Calculated Poisson's ratio and lattice parameter a of crystals with the Heusler structure

The Poisson's ratio and lattice parameter a of 11 crystals with the Heusler structure were calculated with GPAW at the PBE level and are collected in the table.

| crystal | Poisson's ratio | a (Å) |
|---|---|---|
| Mg2MnIn | 0.373 | 6.8324 |
| LiMg2Ga | 0.283 | 6.6899 |
| LiMg2Zn | 0.196 | 6.6243 |
| YZn2Cu | 0.401 | 6.5329 |
| LiIn2Ir | 0.334 | 6.5257 |
| ZrCdCu2 | 0.308 | 6.4046 |
| TiNbRu2 | 0.366 | 6.2552 |
| TiAlRu2 | 0.307 | 6.0908 |
| LiGa2Ru | 0.333 | 6.0697 |
| Ru2SiGe | 0.332 | 5.9780 |
| AlNi2Mo | 0.403 | 5.9080 |

The Poisson's ratio and the lattice parameter a do not appear to be related here in any clear way.